**Calculated values of formation energy and density for crystals that contain tantalum**

For 16 crystals that contain tantalum, the table gives the formation energy and density as we calculate them with PET-OMAD-S, using UPET. Unlike the other columns, the mean atomic mass follows directly from the formula.

| crystal | mean atomic mass (u) | formation energy (eV/atom) | density (g/cm³) |
|---|---|---|---|
| TaNbN2 (C2) | 75.5 | −1.2939 | 11.75 |
| HfTaC2 (Cm) | 95.9 | −0.9020 | 13.84 |
| Ta3NbC2N2 (I4/mmm) | 86.0 | −0.9018 | 13.34 |
| Sc3Ta3Al2N2 (Amm2) | 76.0 | −0.8913 | 8.21 |
| TaWN2 (Imm2) | 98.2 | −0.8677 | 15.71 |
| Ta3P2C (R32) | 102.8 | −0.6334 | 12.07 |
| TaNbP2 (R-3m) | 84.0 | −0.5931 | 8.79 |
| Hf7TaSi8 (Pmmm) | 103.4 | −0.5000 | 10.11 |
| TaW3Si8 (Cmmm) | 79.8 | −0.4514 | 9.73 |
| TiTa2W2C5 (C2/m) | 83.8 | −0.4501 | 13.29 |
| Ta3Si (Pm-3n) | 142.7 | −0.3203 | 14.56 |
| TaCuSe3 (Amm2) | 96.3 | −0.2701 | 8.08 |
| TaWC2 (Imma) | 97.2 | −0.2399 | 15.23 |
| TaNbMo2 (P4/mmm) | 116.4 | −0.1399 | 11.86 |
| Ti2TaAl2W3 (C2) | 110.3 | −0.1378 | 11.71 |
| Ta2AlW (P4_2/mmc) | 143.2 | −0.1080 | 14.52 |

Ta2AlW has the highest formation energy in the table, −0.1080 eV/atom, and TaNbN2 has the lowest formation energy, −1.2939 eV/atom. Crystals with a higher mean atomic mass mostly have a higher formation energy as well. TaWN2 and TiTa2W2C5 go against this tendency. The mean atomic mass of TaWN2 is higher (98.2 u against 83.8 u), yet its formation energy is lower (−0.8677 eV/atom against −0.4501 eV/atom). The tendency fails for HfTaC2 and TaW3Si8 too. Here HfTaC2 reaches the higher mean atomic mass (95.9 u against 79.8 u), and yet the formation energy of HfTaC2 is lower than that of TaW3Si8, at −0.9020 eV/atom compared with −0.4514 eV/atom. The mean formation energy comes to −0.9887 eV/atom for the 4 crystals that contain nitrogen and to −0.3955 eV/atom for the others.